**A survey of minimum direct gaps in crystals that contain selenium**

Calculations with WC in PySCF supplied the minimum direct gaps for the 7 crystals that contain selenium listed here. The geometries were not optimised in these calculations but taken from an earlier relaxation with r2SCAN. The column for mean atomic mass stands apart from the others, since it is obtained from the formula alone.

```
crystal,minimum direct gap (eV),mean atomic mass (u)
PbSe (rock salt),0.3,143.1
Pb3Te2Se (P-3m1),0.6,159.3
KHgSe (C2/m),0.8,106.2
Zn2PbTe2Se (Cm),0.8,112.0
ZnSe (zinc blende),1.1,72.2
K2Se (antifluorite),2.3,52.4
MgSe (rock salt),2.4,51.6
```

As a rule, though not without exceptions, the mean atomic mass falls as the minimum direct gap rises. The trend fails for Pb3Te2Se against PbSe: Pb3Te2Se leads in minimum direct gap (0.6 eV against 0.3 eV), but its mean atomic mass is higher (159.3 u against 143.1 u).